# Films that contain tin: surface energy, mean nearest-neighbour distance and work function

The following table gathers the surface energy, mean nearest-neighbour distance and work function of 13 films that contain tin. All values come from calculations with PBEsol, carried out in the unnamed plane-wave code.

| crystal | crystal structure | film | surface energy (J/m²) | mean nearest-neighbour distance (Å) | work function (eV) |
|---|---|---|---|---|---|
| ZrHfSn(10-10) | P-62m | 13.3 Å | 2.0 | 2.8863 | 3.9 |
| SnPb3(0001) | P6_3/mmc | 5.6 Å | 0.3 | 3.1819 | 4.0 |
| HgSnPb2(010) | Cm | 3.4 Å | 0.5 | 2.9966 | 4.1 |
| NiIrSn4(101) | P4/mmm | 7.2 Å | 0.8 | 2.6720 | 4.3 |
| Ti2ZnSn(110) | Pmmm | 11.8 Å | 1.4 | 2.7739 | 4.3 |
| MoSiSn(0001) | P3_212 | 11.7 Å | 1.4 | 2.5834 | 4.3 |
| Zr2AuIrSn2(11-20) | R3m | 6.8 Å | 1.8 | 2.6854 | 4.3 |
| CuAuSn2(11-20) | P-6m2 | 4.2 Å | 0.8 | 2.5684 | 4.4 |
| CaRu4Sn6(001) | I-42m | 4.9 Å | 1.5 | 2.7575 | 4.5 |
| Ni3Sn2(100) | Pnma | 7.1 Å | 1.6 | 2.5015 | 4.6 |
| Pd3Sn(311) | Cu3Au type | 6.0 Å | 1.7 | 2.6879 | 4.6 |
| Cu2SnTe3(010) | Imm2 | 6.4 Å | 0.4 | 2.5388 | 4.7 |
| ZnSnSbAs(11-20) | R3m | 6.4 Å | 0.6 | 2.5469 | 4.9 |

In most cases, a crystal with a larger mean nearest-neighbour distance has a smaller work function, though this should be read as a tendency rather than a strict rule. CaRu4Sn6(001) is one case that doesn't fit. Its mean nearest-neighbour distance of 2.7575 Å is larger than the 2.5834 Å of MoSiSn(0001). Its work function of 4.5 eV is larger than the 4.3 eV of MoSiSn(0001). Of the crystals in the table, SnPb3(0001) has the largest mean nearest-neighbour distance, 3.1819 Å, and Ni3Sn2(100) the smallest, 2.5015 Å.